**A computational survey of band gaps in crystals that contain oxygen**

The band gaps of 11 crystals that contain oxygen were determined by r2SCAN calculations in VASP and are presented below. The crystal structures entering these calculations had been optimized with PBE. The mean atomic mass requires no calculation and is obtained from the chemical formula.

```
crystal	structure	mean atomic mass (u)	band gap (eV)
BaSr2Pb3O9	P-3m1	71.9	0.000
NaNbAl2O6	P4mm	26.6	0.664
ZnCuO2	P-4m2	40.2	0.000
Hf4Ti2SiGeO16	Pmmm	48.6	1.889
La2AlGaO6	R-3	47.1	4.902
LaYAlGaO6	R3	42.1	5.309
TaAlO4	I-4m2	45.3	2.723
ZrHfTiGeO8	P2	43.2	3.495
Sc2CdO4	spinel	38.0	3.283
NbBiO4	P-4m2	61.0	0.746
ZrHfO4	I4_1/a	55.6	4.854
```

For the crystals listed, the mean atomic mass shows no evident dependence on the band gap.